# Sheets that contain oxygen: work function, mean nearest-neighbour distance and layer spacing

For 6 sheets that contain oxygen we calculated the work function, mean nearest-neighbour distance and layer spacing with r2SCAN+D3(BJ) in VASP. The values are set out in the following table.

```
crystal                            form  work function (eV)  mean nearest-neighbour distance (Å)  layer spacing (Å)
In2O                parallel, In over O                 4.3                                2.412              6.801
TiBrO                          2 layers                 4.8                                2.210              7.934
TiClO                          2 layers                 5.1                                2.123              7.573
IrO2     turned 180°, O over a deeper O                 6.6                                2.018              4.205
CuO2                           4 layers                 7.9                                1.916              4.003
CoO2                 parallel, O over O                 8.1                                1.856              4.703
```

CoO2 shows the largest work function in the table, at 8.1 eV, whilst In2O shows the smallest, at 4.3 eV. The order by work function is the exact reverse of the order by mean nearest-neighbour distance throughout the table.